Below are density of states near the Fermi level, work function and surface energy of 16 films that contain ruthenium. None of the values is measured. They were computed in VASP 6.6.1 with r2SCAN.

```
crystal          crystal structure    film  DOS within 0.2 eV of the Fermi level (states/eV per atom)  work function (eV)  surface energy (J/m²)
IrRuSi2(110)                P4/mmm  10.5 Å                                                       0.33                 4.8                    0.5
RuO3(11-20)                 P6_322   4.7 Å                                                       0.65                 6.7                    0.8
NiRu2Si2Ge(110)             P4/mmm   8.4 Å                                                       0.45                 4.8                    1.1
RuSn2(100)                  I4/mcm  12.7 Å                                                       0.68                 4.4                    1.1
TiRuO4(001)                 P2_1/c   9.7 Å                                                       0.33                 5.7                    1.4
NiRuSiGe(001)                 P2_1   9.3 Å                                                       0.41                 4.5                    1.8
Al3Ru2(110)                 I4/mmm   4.3 Å                                                       0.81                 4.6                    2.3
Pt3Ru2(10-11)                 R-3m   9.4 Å                                                       1.27                 5.1                    2.4
NiRuMo(100)                   C2/m   9.3 Å                                                       0.93                 4.4                    2.5
PtRu(100)                   Pmn2_1   4.1 Å                                                       1.48                 5.1                    2.5
Al3Ru4Mo(100)               I4/mmm   6.4 Å                                                       0.83                 4.9                    2.7
NiRu(11-20)                   R-3m   9.1 Å                                                       1.64                 4.5                    2.8
TaVRu2(110)                 P4/mmm   8.3 Å                                                       1.02                 4.8                    2.8
Ta3Ru(110)                  P4/mmm   6.8 Å                                                       1.01                 4.6                    2.9
IrRu(11-20)                   R-3m   4.0 Å                                                       1.16                 4.6                    3.0
Ru2Mo(110)                    C2/m   7.8 Å                                                       0.93                 4.1                    3.1
```

A mean density of states near the Fermi level of 0.40 states/eV per atom holds for the 3 crystals that contain silicon. The remaining ones average 0.98 states/eV per atom. The surface energy and the density of states near the Fermi level tend to rise together. Crystals with a higher surface energy mostly have a higher density of states near the Fermi level. Compare Ru2Mo(110) with PtRu(100). The surface energy of Ru2Mo(110) is higher, at 3.1 J/m² against 2.5 J/m². The density of states near the Fermi level of Ru2Mo(110) is lower, at 0.93 states/eV per atom against 1.48 states/eV per atom. This breaks the trend. TiRuO4(001) and RuO3(11-20) form another exception. TiRuO4(001) has the higher surface energy, at 1.4 J/m² against 0.8 J/m². Yet its density of states near the Fermi level is lower, at 0.33 states/eV per atom against 0.65 states/eV per atom.